# Table of calculated maximum zone-centre phonon frequency without LO shift and refractive index for crystals that contain caesium

The table below lists the maximum zone-centre phonon frequency without LO shift and refractive index of 8 crystals that contain caesium, calculated at the PBEsol level with ABINIT 10.8.3.

```
crystal	structure	max. phonon at Γ, no LO shift (cm⁻¹)	long-wavelength refractive index
CsBr	CsCl type	69.0	1.8
Cs2AgSbCl6	Fm-3m	268.6	2.2
Cs2AgBiCl6	Fm-3m	271.4	2.1
CsCl	rock salt	98.0	1.6
Cs4SnS4	P-43m	324.1	2.0
Cs2PdC2	P-3m1	1826.3	2.3
CsBr	rock salt	72.3	1.6
Cs2LiBiBr6	Fm-3m	205.7	2.0
```

- For the 3 crystals that contain bromine, the mean refractive index amounts to 1.8, whereas the other crystals have a mean of 2.0.
- In general, a higher maximum zone-centre phonon frequency without LO shift goes along with a higher refractive index in this set.
- For Cs4SnS4 and Cs2AgSbCl6 the tendency does not hold. With 324.1 cm⁻¹, the maximum zone-centre phonon frequency without LO shift of Cs4SnS4 is higher than the 268.6 cm⁻¹ of Cs2AgSbCl6, yet its refractive index, 2.0, is lower than 2.2.